### Computed work function and in-plane Young's modulus for single layers

For 13 single layers we calculated the work function and in-plane Young's modulus with PBEsol, using VASP. The results are collected in the table below.

```
crystal   work function (eV)  in-plane Young's modulus (N/m)
HfTi2Se6                 5.3                            62.0
Ta2SiS2                  5.0                           104.5
NbTe2                    5.1                            40.5
Sc2GeTe4                 4.9                            88.3
TiSe2                    5.4                            61.9
FeCl2                    5.4                            41.4
Si                       4.6                            70.4
TaMoTe4                  5.0                            60.2
CoBrCl                   5.9                            20.8
BSb                      3.9                            89.0
GeSe2                    5.5                            50.0
Ga2Te3                   5.1                            46.2
InSbTe3                  5.1                            50.3
```

The in-plane Young's modulus spans a range from 20.8 N/m for CoBrCl up to 104.5 N/m for Ta2SiS2. Sorting by in-plane Young's modulus and by work function gives broadly opposite orders, since crystals with a higher in-plane Young's modulus tend to have a smaller work function.

A counterexample: TiSe2 (in-plane Young's modulus 61.9 N/m, work function 5.4 eV) and NbTe2 (in-plane Young's modulus 40.5 N/m, work function 5.1 eV). The in-plane Young's modulus of TiSe2 is higher, yet its work function is larger. Ta2SiS2 and Si are a further exception. The in-plane Young's modulus is higher for Ta2SiS2 (104.5 N/m) than for Si (70.4 N/m), but the work function does not follow, since 5.0 eV for Ta2SiS2 is larger than 4.6 eV for Si. Sc2GeTe4 and BSb have nearly the same in-plane Young's modulus (88.3 N/m and 89.0 N/m), but clearly different work function: 4.9 eV against 3.9 eV.